### Point defects in crystals that contain magnesium: substitution energy and density of states near the Fermi level

Calculated substitution energy and density of states near the Fermi level for 9 point defects in crystals that contain magnesium. Method PBE, program Quantum ESPRESSO.

```
crystal   crystal structure                                                                defect  substitution energy (eV)  DOS within 0.4 eV of the Fermi level (states/eV per atom)
MgHf2IN3             P4/mmm                                            Bi-doped, cell of 28 atoms                       6.4                                                      0.254
MgCu4Sn               F-43m                                            Bi-doped, cell of 24 atoms                       0.6                                                      0.209
Mg2Pt          antifluorite                                            Zn-doped, cell of 24 atoms                       0.3                                                      0.306
MgSnBi2                 R3m                                            Sb-doped, cell of 28 atoms                       0.2                                                      0.267
Mg3Au              P6_3/mmc  Cd-doped, −0.8% biaxial strain in the (0001) plane, cell of 32 atoms                       0.0                                                      0.299
MgAl                   R-3m                                            Sn-doped, cell of 32 atoms                      -0.2                                                      0.439
BaMg2Al2                 Cm                                            Ga-doped, cell of 30 atoms                      -0.4                                                      0.554
MgPtO2                 R-3m                                            Li-doped, cell of 28 atoms                      -0.6                                                      0.692
MgAg                 P4/mmm   Au-doped, +1.5% biaxial strain in the (001) plane, cell of 32 atoms                      -0.8                                                      0.320
```

In most rows a higher density of states near the Fermi level goes with a lower substitution energy. Counterexample: density of states near the Fermi level of Ga-doped BaMg2Al2 is higher than that of Au-doped MgAg (0.554 states/eV per atom, 0.320 states/eV per atom), yet the substitution energy of Ga-doped BaMg2Al2 is higher (-0.4 eV, -0.8 eV). Of all entries, Bi-doped MgHf2IN3 has the highest substitution energy and Au-doped MgAg the lowest (6.4 eV and -0.8 eV).

The defects are neutral. Their energies refer to atoms exchanged with the pure elements.